The values in this table come from BLYP+D3 calculations in SIESTA 5.4.2 and cover the volume per atom, minimum direct gap and density of 9 crystals that contain sulfur.

```
crystal     structure  volume per atom (Å³)  minimum direct gap (eV)  density (g/cm³)
MgS         rock salt                 18.29                     3.68            2.559
MgS            P6_3mc                 23.01                     3.68            2.034
MgZn5S6          P3m1                 20.56                     2.40            3.659
ZnS            P6_3mc                 19.64                     2.30            4.119
Mg2Zn2SeS3       P3m1                 22.31                     2.18            3.299
MgCd5S6          P3m1                 25.27                     1.46            4.264
CdS            P6_3mc                 25.27                     1.20            4.747
AlInCu2S4         I-4                 20.34                     0.94            4.053
GaIn3Se2S2        R3m                 28.05                     0.44            4.709
```

For ZnS and AlInCu2S4, the minimum direct gap differs clearly (2.30 eV and 0.94 eV), although the density is nearly the same (4.119 g/cm³ and 4.053 g/cm³). Where the density is higher, the minimum direct gap is mostly smaller. The tendency does not hold between MgCd5S6 and AlInCu2S4: the density is 4.264 g/cm³ for MgCd5S6 and 4.053 g/cm³ for AlInCu2S4, but the minimum direct gap is 1.46 eV for MgCd5S6 and 0.94 eV for AlInCu2S4, so MgCd5S6 has the larger minimum direct gap. The 5 crystals that contain magnesium have a mean minimum direct gap of 2.68 eV, the others a mean of 1.22 eV.